### Computed values of band gap, ionisation energy and electron affinity for films that contain sulfur

Listed below are the band gap, ionisation energy and electron affinity of 7 films that contain sulfur. None of the values is taken from experiment: each was calculated with vdW-DF-cx, with VASP 6.6.1 used for the runs. The calculations were performed on structures previously relaxed with PBEsol.

```
crystal           crystal structure                    film  band gap (eV)  ionisation energy (eV)  electron affinity (eV)
PbSnS2(110)                  P4/mmm                   8.8 Å          0.213                     3.9                   3.665
Pb2SeS(110)                    P4mm                  18.4 Å          0.801                     4.5                   3.688
SnPbSeS(11-20)                  R3m                   4.2 Å          1.300                     4.8                   3.474
InCuTeS(11-20)                  R3m                   8.4 Å          0.175                     4.9                   4.745
La5Bi5S2O18(001)                  –  10 Å, S at the surface          0.287                     5.9                   5.652
CdHgS2(11-20)                  P3m1                   4.1 Å          1.856                     5.9                   4.085
CdZnS2(11-20)                   R3m                   7.9 Å          2.002                     6.1                   4.097
```

At one end of the range lies CdZnS2(11-20), whose ionisation energy of 6.1 eV is the highest in the table. At the other end lies PbSnS2(110), with 3.9 eV. If the crystals are compared pairwise, the one with the higher ionisation energy mostly also has the larger electron affinity. An exception to this is found in CdHgS2(11-20) and InCuTeS(11-20). The ionisation energy of CdHgS2(11-20) is higher (5.9 eV against 4.9 eV), yet its electron affinity is smaller, at 4.085 eV compared with 4.745 eV. Averaged over the 3 crystals that contain lead, the ionisation energy comes to 4.4 eV, against 5.7 eV for the crystals that do not.